For 12 hafnium vacancies, the defect formation energy, outward shift of the neighbours and maximum shift of a host atom were calculated with PET-MAD-S 1.6 using UPET 0.3.1, and the results are collected in the table below.

```
crystal      crystal structure                                                                  defect  defect formation energy (eV)  mean outward shift of neighbours (Å)  max. shift of a host atom (Å)
HfTiSi4                   F222                                            Hf vacancy, cell of 35 atoms                         3.878                                -0.097                           0.23
HfTi                        Cm                              Hf vacancy (site 3 of 3), cell of 35 atoms                         2.084                                -0.028                           0.15
HfB2                    P6/mmm  Hf vacancy, +1.6% biaxial strain in the (0001) plane, cell of 23 atoms                         4.683                                -0.022                           0.02
Hf2Ge                   I4/mcm                                            Hf vacancy, cell of 23 atoms                         2.172                                -0.011                           0.15
HfTiN2                  P4/mmm                                            Hf vacancy, cell of 31 atoms                         2.846                                 0.024                           0.10
ZrHf2TiC2N2             P4/mmm                                            Hf vacancy, cell of 31 atoms                         6.438                                 0.048                           0.14
ZrHfPtS6                     –                                     Hf vacancy, sheet, cell of 35 atoms                         9.520                                 0.080                           0.28
ZrHf5N6                   P2/m                              Hf vacancy (site 3 of 3), cell of 23 atoms                         1.760                                 0.095                           0.10
ZrHf4C5                   R-3m                              Hf vacancy (site 1 of 2), cell of 29 atoms                         9.377                                 0.098                           0.10
Hf4CN3                    Cmmm                      Hf vacancy (next to 1 C and 5 N), cell of 31 atoms                         2.618                                 0.098                           0.11
HfN                  NiAs type    Hf vacancy, +1% biaxial strain in the (0001) plane, cell of 35 atoms                         3.357                                 0.123                           0.14
HfTeS                        –                                     Hf vacancy, sheet, cell of 35 atoms                         5.390                                 0.354                           0.35
```

Within this set, knowing the defect formation energy of a crystal says little about its outward shift of the neighbours. The mean outward shift of the neighbours is -0.013 Å among the 4 crystals that contain titanium and 0.102 Å among the rest. Of the crystals listed, the Hf vacancy in HfTeS has the largest outward shift of the neighbours (0.354 Å) and the Hf vacancy in HfTiSi4 the smallest (-0.097 Å). The energies below are for neutral defects, taking the pure elements as the source and sink of the exchanged atoms.